**Electron affinity and ionisation energy in films that contain antimony**

For 14 films that contain antimony, the electron affinity and ionisation energy given below were obtained from HSE06@PBE calculations performed in GPAW 26.7.0. Geometries were taken from a prior relaxation with r2SCAN.

| crystal | crystal structure | film | electron affinity (eV) | ionisation energy (eV) |
|---|---|---|---|---|
| Al2GaSbAs2(100) | I-4m2 | 4.2 Å | 3.6 | 5.44 |
| PbSbAsO6(11-20) | P312 | 10.4 Å | 4.1 | 8.15 |
| AlSb(110) | zinc blende | 8.8 Å | 3.8 | 5.19 |
| AlIn2Sb3(010) | Imm2 | 6.8 Å | 4.2 | 4.97 |
| Al4GaSb5(010) | Imm2 | 10.9 Å | 3.9 | 5.05 |
| AlGa2Sb2As(100) | Imm2 | 4.3 Å | 3.8 | 5.24 |
| Ga6SbAs5(10-10) | P31m | 6.1 Å | 4.2 | 5.53 |
| Al2GaInSb2P2(010) | Cm | 4.1 Å | 3.4 | 5.66 |
| BaCdSbF(100) | P4/nmm | 9.1 Å | 2.1 | 3.41 |
| AlInSbP(11-20) | P3m1 | 6.4 Å | 4.1 | 5.51 |
| NbRuSb(110) | half-Heusler | 8.7 Å | 3.9 | 4.43 |
| Al4SbAs3(010) | Cm | 6.2 Å | 4.8 | 5.62 |
| CsSbF6(11-20) | R-3 | 7.6 Å | 3.4 | 11.35 |
| Al2GaSb2As(100) | Imm2 | 6.4 Å | 4.6 | 5.34 |

Within the present data, the electron affinity gives no clear indication of the ionisation energy.